## Effective electron mass and band gap of crystals that contain lanthanum

Quantum ESPRESSO 7.5 was used to calculate effective electron mass and band gap at the PBE level for 18 crystals that contain lanthanum, and the table reports the values obtained. Structures used in these calculations had been relaxed with PBEsol. The mean atomic mass follows from the chemical formula and is therefore not an output of the calculations.

```
crystal,electron mass (mₑ),mean atomic mass (u),band gap (eV)
LaYAl2O6 (I-42m),0.7,38,3.721
La2YScO6 (P2_1/c),1.5,51,4.271
La8Se3S3N4 (Pm),0.9,83,0.996
LaAl2BiO6 (I-42m),0.3,50,2.597
La8Te3Se3N4 (Pm),0.7,99,0.730
LaAl2BiO6 (R32),0.3,50,2.792
La2O3 (Ia-3),0.7,65,3.572
LaScO3 (Pnma),1.3,46,4.032
LaScO3 (P2_1/m),0.8,46,3.924
LaTiAlSnO6 (F-43m),1.4,43,2.005
RbLaS2 (R-3m),0.7,72,2.619
LaScAl2O6 (I-42m),1.4,33,3.150
LaVN2F2 (Imma),1.8,43,1.419
LaSc2S4I (P4/mmm),0.8,60,0.760
LaGaO3 (cubic perovskite),0.6,51,3.430
LaTiAlGeO6 (F-43m),0.4,38,2.621
LaYO3 (P2_1/m),1.2,55,4.049
LaMg2Te3F (P-6m2),0.4,84,1.456
```

No clear relation between mean atomic mass and effective electron mass is seen in this table. The mean atomic mass is almost equal for La2YScO6 (51 u) and LaAl2BiO6 (R32) (50 u). The effective electron mass, however, differs clearly: 1.5 mₑ against 0.3 mₑ.